## Computed defect formation energy and gap between filled and empty levels for a set of selenium vacancies

Calculations with r2SCAN+rVV10 in VASP provided the defect formation energy and gap between filled and empty levels of 9 selenium vacancies, which are presented in the following table.

| crystal | crystal structure | defect | defect formation energy (eV) | gap between filled and empty levels (eV) |
|---|---|---|---|---|
| PtSn3Se8 | P-3m1 | Se vacancy (site 3 of 4), cell of 35 atoms | 2.258 | 0.000 |
| MoTeSe | P6_3mc | Se vacancy, cell of 23 atoms | 3.478 | 0.094 |
| WMoTeSe3 | P3m1 | Se vacancy (site 1 of 3), cell of 23 atoms | 3.446 | 0.066 |
| GeBiSb3Se7 | P3m1 | Se vacancy (site 5 of 7), cell of 35 atoms | 1.544 | 0.517 |
| Ge2Sn2Se3S | Pm | Se vacancy (site 4 of 6), cell of 31 atoms | 2.365 | 0.729 |
| WSe2 | P6_3/mmc | Se vacancy, cell of 23 atoms | 2.351 | 0.640 |
| Mo2TeSeS2 | P3m1 | Se vacancy (site 2 of 2), cell of 35 atoms | 3.102 | 0.000 |
| W4Se7S | Pm | Se vacancy (site 3 of 7), cell of 23 atoms | 3.160 | 0.498 |
| Mo4Te4Se3S | Pm | Se vacancy (site 1 of 3), cell of 23 atoms | 3.418 | 0.026 |

For the crystals listed, defect formation energy and gap between filled and empty levels appear to be unrelated, at least in any clear way. The defects are neutral, and their energies refer to atoms exchanged with the pure elements.